The 16 crystals of two elements in this table are compared by Fermi velocity and density of states near the Fermi level. The calculations used r2SCAN+SOC and were run in VASP. The structures were not relaxed with the method used here but were obtained earlier with r2SCAN. The mean atomic mass is obtained from the formula alone and is not an outcome of the calculations.

\begin{tabular}{lrrrr}
\hline
crystal & structure & mean Fermi velocity (×10⁵ m/s) & mean atomic mass (u) & DOS within 0.2 eV of the Fermi level (states/eV per atom) \\
\hline
Pt2Si & I4/mmm & 9.906 & 139 & 0.25 \\
LiHg & CsCl type & 12.140 & 104 & 0.29 \\
BAs & NiAs type & 11.734 & 43 & 0.30 \\
AlPd & CsCl type & 10.893 & 67 & 0.30 \\
InPd & CsCl type & 11.362 & 111 & 0.32 \\
BAs & rock salt & 13.014 & 43 & 0.36 \\
BePd & CsCl type & 6.220 & 58 & 0.40 \\
YGe & Cmcm & 5.001 & 81 & 0.46 \\
SnSb & P6/mmm & 13.729 & 120 & 0.49 \\
LaHg2 & P6/mmm & 5.029 & 180 & 0.73 \\
AlRu & CsCl type & 5.748 & 64 & 0.75 \\
NbRe3 & Cmmm & 5.192 & 163 & 0.92 \\
LaMg & CsCl type & 3.433 & 82 & 1.02 \\
AgW & CsCl type & 3.590 & 146 & 1.18 \\
PtRu & WC type & 3.580 & 148 & 1.29 \\
Ta3Nb & Cmmm & 4.493 & 159 & 1.40 \\
\hline
\end{tabular}

- The Fermi velocity is highest for SnSb (13.729 ×10⁵ m/s) and lowest for LaMg (3.433 ×10⁵ m/s).
- Crystals with a higher Fermi velocity tend to have a lower density of states near the Fermi level.
- The tendency does not hold for SnSb and Pt2Si. The Fermi velocity of SnSb, 13.729 ×10⁵ m/s, is higher than that of Pt2Si, 9.906 ×10⁵ m/s, but its density of states near the Fermi level, 0.49 states/eV per atom, is higher than the 0.25 states/eV per atom of Pt2Si.
- A further case is given by AlRu, whose Fermi velocity is 5.748 ×10⁵ m/s and thus higher than that of YGe (5.001 ×10⁵ m/s). Its density of states near the Fermi level, however, is higher: 0.75 states/eV per atom for AlRu against 0.46 states/eV per atom for YGe.